# The change in volume per atom and distance to the site's neighbours of point defects in crystals that contain silver

This table contains the change in volume per atom and distance to the site's neighbours of 9 point defects in crystals that contain silver. All values were obtained from calculations with PBE in VASP 6.6.1.

```
crystal     crystal structure                      defect  change in volume (%)  mean distance to neighbours (Å)
Sr2Zn5Ag5                P6mm                      20% Pd                  -1.7                           2.7478
LiAg3                P6_3/mmc                      25% Cu                  -1.2                           2.8663
RhAgO2                   R-3m                      25% Mn                  -1.0                           1.9695
Li3Ag5                   P3m1                       5% Zn                  -0.7                           2.8891
LiMg3Ag4                Im-3m  Al-doped, cell of 32 atoms                  -0.2                           2.8145
AlGaAg2Te4                I-4  Si-doped, cell of 32 atoms                   0.5                           2.6191
AlAgS2                  I-42d  Ge-doped, cell of 32 atoms                   1.4                           2.4297
AgCl                rock salt                      25% Hg                   6.4                           2.8614
Al5Cu2Ag5                P3m1                      20% Pb                   9.9                           3.3997
```

Within this table, the change in volume per atom and the distance to the site's neighbours show no clear relation to each other. The mean change in volume per atom is 3.9 % for the 3 crystals that contain aluminium and 0.3 % for those that do not.